Calculated maximum zone-centre phonon frequency without LO shift and lattice parameter a of crystals with the antifluorite structure

The following table gives the calculated maximum zone-centre phonon frequency without LO shift and lattice parameter a of 17 crystals with the antifluorite structure. The calculations were carried out with PBE in VASP.

| crystal | max. phonon at Γ, no LO shift (cm⁻¹) | a (Å) |
|---|---|---|
| Rb2Te | 77.1 | 8.605 |
| Rb2Se | 92.7 | 8.121 |
| Hg2Pt | 104.2 | 6.531 |
| Cs2S | 119.1 | 8.228 |
| Rb2S | 134.8 | 7.835 |
| K2S | 156.2 | 7.467 |
| Ca2Sn | 169.9 | 7.573 |
| Na2Se | 178.7 | 6.837 |
| Ca2Ge | 185.2 | 7.209 |
| Na2S | 197.2 | 6.559 |
| Ta2Ni | 198.6 | 5.950 |
| Ti2Ni | 248.1 | 5.846 |
| Na2O | 268.1 | 5.594 |
| Al2W | 275.6 | 6.107 |
| Pt2Si | 316.3 | 5.740 |
| Li2S | 371.1 | 5.712 |
| Li2O | 521.9 | 4.627 |

The values of the maximum zone-centre phonon frequency without LO shift extend from 77.1 cm⁻¹, obtained for Rb2Te, up to 521.9 cm⁻¹, obtained for Li2O. The lattice parameter a tends to be smaller where the maximum zone-centre phonon frequency without LO shift is higher. An exception is provided by Ca2Sn and Hg2Pt. The maximum zone-centre phonon frequency without LO shift is higher for Ca2Sn, at 169.9 cm⁻¹ compared with 104.2 cm⁻¹, yet the lattice parameter a of Ca2Sn is larger, at 7.573 Å compared with 6.531 Å.